Summary of electron affinity, ionisation energy and band gap for films with (010) faces

Using SIESTA 5.4.2 with PW91, we calculated the electron affinity, ionisation energy and band gap of 12 films with (010) faces. The table summarizes the values. Structural relaxation was done in advance with PBEsol, and these calculations start from the relaxed structures.

| crystal | crystal structure | film | electron affinity (eV) | ionisation energy (eV) | band gap (eV) |
|---|---|---|---|---|---|
| Sc2TiSiO7(010) | Cm | 8.7 Å | 2.3 | 6.2 | 3.877 |
| RbKCu2O4(010) | Amm2 | 9.4 Å | 3.2 | 3.4 | 0.264 |
| Y2ScGaN4(010) | Cm | 8.1 Å | 2.5 | 3.1 | 0.626 |
| Ca2Ge2Te3Se3(010) | Cm | 9.6 Å | 3.9 | 4.8 | 0.864 |
| Ga2In2As3P(010) | Cm | 4.1 Å | 3.5 | 5.2 | 1.738 |
| Si2N2O(010) | Cmc2_1 | 8.3 Å | 3.5 | 6.6 | 3.036 |
| Pb3C3S2O7(010) | – | 8 Å, S at the surface | 3.2 | 5.4 | 2.176 |
| RbHfAgTe3(010) | P2_1/m | 8.3 Å | 3.3 | 4.5 | 1.195 |
| Li2LuBiS4(010) | C2/m | 9.6 Å | 3.7 | 4.8 | 1.139 |
| V2O5(010) | Pmmn | 5.8 Å | 4.8 | 6.4 | 1.588 |
| Cu2GeS3(010) | Cc | 16.7 Å | 4.6 | 5.1 | 0.540 |
| Ta2O5(010) | Cmmm | 19.5 Å | 4.5 | 5.4 | 0.835 |

Of the crystals in the table, Sc2TiSiO7(010) has the largest band gap, at 3.877 eV, and RbKCu2O4(010) has the smallest, at 0.264 eV. In most cases, a higher ionisation energy goes together with a larger band gap. Compare Cu2GeS3(010) and RbHfAgTe3(010): the ionisation energy is higher for Cu2GeS3(010) (5.1 eV as opposed to 4.5 eV), yet the band gap of Cu2GeS3(010) is smaller, at 0.540 eV against 1.195 eV. Splitting the table by whether the crystals contain oxygen gives 6 crystals with a mean band gap of 1.963 eV, and a mean of 1.017 eV for the rest.